# Computed maximum gap near the Fermi level, outward shift of the neighbours and maximum shift of a host atom of tellurium vacancies in crystals that contain tellurium

The table below lists the maximum gap near the Fermi level, outward shift of the neighbours and maximum shift of a host atom of 15 tellurium vacancies in crystals that contain tellurium, calculated with rVV10 in the unnamed code.

| crystal | crystal structure | defect | max. gap near the Fermi level (eV) | mean outward shift of neighbours (Å) | max. shift of a host atom (Å) |
|---|---|---|---|---|---|
| WMo3Te7Se | P3m1 | Te vacancy (site 1 of 7), cell of 35 atoms | 0.23 | 0.480 | 1.80 |
| WMo3Te8 | P-6m2 | Te vacancy (site 2 of 4), cell of 35 atoms | 0.37 | 0.478 | 1.78 |
| ScGe2SbTe5 | P3m1 | Te vacancy (next to 3 Ge), cell of 35 atoms | 0.35 | 0.173 | 0.55 |
| AlGe2SbTe5 | P3m1 | Te vacancy (next to 3 Ge and 3 Sb), cell of 35 atoms | 0.27 | -0.039 | 0.30 |
| MoTe2 | R3m | Te vacancy (site 1 of 2), cell of 35 atoms | 0.45 | -0.074 | 0.17 |
| WTeSe | Cm | Te vacancy (site 2 of 4), cell of 23 atoms | 0.26 | -0.126 | 0.15 |
| W2Mo2Te5Se2S | Cm | Te vacancy (site 5 of 5), cell of 23 atoms | 0.30 | -0.129 | 0.18 |
| AlGa2Te3 | C2/m | Te vacancy (next to 3 Ga), cell of 35 atoms | 0.64 | -0.172 | 0.80 |
| GeSb2Te2S2 | R3m | Te vacancy (3-fold site), cell of 27 atoms | 0.34 | -0.178 | 0.38 |
| GeBi2Te4 | R-3m | Te vacancy (3-fold site), cell of 27 atoms | 0.41 | -0.179 | 0.42 |
| GeBi4Te7 | P-3m1 | Te vacancy (site 1 of 4), cell of 35 atoms | 0.42 | -0.201 | 0.21 |
| GeBi2Sb2Te7 | P3m1 | Te vacancy (site 7 of 7), cell of 47 atoms | 0.32 | -0.235 | 0.73 |
| Ge4TeSe2S | Pm | Te vacancy, cell of 31 atoms | 0.45 | -0.552 | 0.61 |
| Ge4Te2SeS | Pm | Te vacancy (site 1 of 2), cell of 31 atoms | 0.41 | -0.563 | 0.62 |
| ThTe2I2 | C2/m | Te vacancy (site 2 of 2), cell of 29 atoms | 0.66 | -1.346 | 1.35 |

Knowing the maximum shift of a host atom of one of these crystals doesn't tell you much about its maximum gap near the Fermi level. The maximum shift of a host atom ranges from 0.15 Å for the Te vacancy in WTeSe to 1.80 Å for the Te vacancy in WMo3Te7Se.